For 11 iron-doped crystals, density of states near the Fermi level and substitution energy were computed. The method was r2SCAN+rVV10, and the program was the unnamed code. The table shows the results.

\begin{tabular}{lrrrr}
\hline
crystal & crystal structure & defect & DOS within 0.4 eV of the Fermi level (states/eV per atom) & substitution energy (eV) \\
\hline
In2Ni3Se2 & R-3m & Fe-doped, cell of 28 atoms & 0.42 & 0.519 \\
Mn3Al10 & P6\_3/mmc & Fe-doped, cell of 26 atoms & 0.37 & 0.017 \\
MnAl12 & Im-3 & Fe-doped, cell of 52 atoms & 0.27 & 0.235 \\
TiRu & CsCl type & Fe-doped, cell of 32 atoms & 0.25 & 1.315 \\
SnO & P4/nmm & Fe-doped, cell of 32 atoms & 0.03 & 0.776 \\
Ru & hcp & Fe-doped, cell of 36 atoms & 0.76 & 0.420 \\
Rh & fcc & Fe-doped, cell of 27 atoms & 1.28 & -0.251 \\
PtTe2 & CdI2 type & Fe-doped, cell of 27 atoms & 0.33 & 1.181 \\
Cr23C6 & Fm-3m & Fe-doped, cell of 29 atoms & 0.75 & -0.368 \\
ThNi2B2C & I4/mmm & Fe-doped, cell of 30 atoms & 0.48 & 0.772 \\
AuSn & NiAs type & Fe-doped, cell of 32 atoms & 0.33 & 0.767 \\
\hline
\end{tabular}

A higher substitution energy mostly goes with a lower density of states near the Fermi level. Compare Fe-doped ThNi2B2C and Fe-doped MnAl12. For Fe-doped ThNi2B2C, the substitution energy is 0.772 eV, for Fe-doped MnAl12 it is 0.235 eV. So the substitution energy of Fe-doped ThNi2B2C is higher. But the density of states near the Fermi level of Fe-doped ThNi2B2C, 0.48 states/eV per atom, is higher than that of Fe-doped MnAl12, 0.27 states/eV per atom. A further exception follows. Fe-doped Ru has a higher substitution energy than Fe-doped Mn3Al10 (0.420 eV against 0.017 eV). Its density of states near the Fermi level is higher (0.76 states/eV per atom against 0.37 states/eV per atom). The defects are neutral. Their energies are for atoms exchanged with the pure elements.